This table contains calculated lattice parameter a and density for 20 crystals with the bcc structure. Method: RPBE. Program: VASP.

```
crystal  a (Å)  density (g/cm³)
K         5.44             0.81
La        4.31             5.76
Lu        3.96             9.33
In        3.88             6.54
Sb        3.82             7.28
Mg        3.61             1.72
Zr        3.61             6.46
Se        3.47             6.27
Ag        3.35             9.50
Nb        3.33             8.38
Zn        3.19             6.71
Pt        3.18            20.16
Mo        3.18             9.95
Re        3.12            20.30
Os        3.10            21.16
Ru        3.07            11.62
Co        2.79             9.05
Be        2.52             1.87
C         2.39             2.92
B         2.32             2.88
```

A relation between density and lattice parameter a cannot be made out from these values. Across the table, the lattice parameter a ranges from 2.32 Å for B to 5.44 Å for K.